Calculated volume per atom and density for crystals that contain caesium

For 18 crystals that contain caesium, we calculated the volume per atom and density with LDA in VASP, and the results are listed in the table. The mean atomic mass in the table is not a calculated result. It follows directly from the chemical formula.

| crystal | structure | volume per atom (Å³) | density (g/cm³) | mean atomic mass (u) |
|---|---|---|---|---|
| Cs3Pt | Cu3Au type | 36.1 | 6.8 | 148.45 |
| CsI | rock salt | 52.1 | 4.1 | 129.91 |
| CsSnI3 | cubic perovskite | 44.3 | 4.7 | 126.46 |
| CsPbBr3 | cubic perovskite | 38.8 | 5.0 | 115.96 |
| Cs2AgBiBr6 | Fm-3m | 33.3 | 5.3 | 106.21 |
| CsSnBr3 | cubic perovskite | 36.4 | 4.5 | 98.27 |
| Cs2InAgBr6 | Fm-3m | 30.9 | 5.2 | 96.79 |
| CsCl | CsCl type | 31.4 | 4.4 | 84.18 |
| Cs3BiF6 | Fm-3m | 23.7 | 5.1 | 72.17 |
| CsMgBiO3 | Cm | 21.4 | 5.4 | 69.03 |
| CsH | CsCl type | 24.3 | 4.6 | 66.96 |
| CsH | NiAs type | 28.5 | 3.9 | 66.96 |
| CsH | zinc blende | 37.7 | 3.0 | 66.96 |
| CsH | rock salt | 28.6 | 3.9 | 66.96 |
| CsRbCl3 | cubic perovskite | 37.0 | 2.9 | 64.95 |
| CsMg3 | Pmm2 | 33.6 | 2.5 | 51.46 |
| CsMoO4 | F-43m | 20.5 | 4.0 | 48.81 |
| CsLiMoO4 | F-43m | 20.0 | 3.6 | 42.83 |

- A higher mean atomic mass usually goes with a higher density in this table. This is a tendency, and it has exceptions.
- A counterexample is CsI, which has a higher mean atomic mass than CsMgBiO3 (129.91 u against 69.03 u) and still a density that is lower (4.1 g/cm³ against 5.4 g/cm³).
- For CsI the atoms are heavier than for CsMgBiO3, but they also take up more room, 52.1 Å³ per atom against 21.4 Å³. Because density is mean atomic mass over volume per atom, the larger volume explains why CsI is the less dense of the two.
- Averaged over the 3 crystals that contain bismuth, the density is 5.3 g/cm³, compared with 4.2 g/cm³ for the remaining ones.

It is worth remembering that these calculations do not settle whether the crystals can be made. Several of them may exist only on paper.